This exercise uses calculated data for 10 crystals of four elements. The table gives band gaps, obtained with GLLB-SC in GPAW. The geometries used here come from an earlier relaxation with PBE. Note on the mass column: it comes from the formula alone, not from the calculations.

```
crystal,band gap (eV),mean atomic mass (u)
BaSrTi2O6 (R3m),4.402,41.67
MgZn2SeS2 (I-4m2),3.371,49.69
Mg2ZnCdO4 (P4mm),1.634,36.30
KSbN2O8 (R-3),4.213,26.41
GaIn2AsP2 (Imm2),0.941,72.71
ZnGaS2Cl (P2/m),1.891,46.93
GaCuAsBr (I2_12_12_1),0.737,72.02
NaLiCl2O8 (Amm2),9.457,19.07
Si3GePb2N8 (Pm),1.627,48.81
Cs2PdI2F4 (C2/m),1.650,78.00
```

There is a general trend between the mean atomic mass and the band gap. It is not strict, but a higher mean atomic mass mostly means a smaller band gap. MgZn2SeS2 and Mg2ZnCdO4 run against this tendency. Although MgZn2SeS2 has the higher mean atomic mass (49.69 u, compared with 36.30 u for Mg2ZnCdO4), its band gap of 3.371 eV is larger than the 1.634 eV of Mg2ZnCdO4. The largest band gap in the table belongs to NaLiCl2O8, at 9.457 eV. The smallest belongs to GaCuAsBr, at 0.737 eV.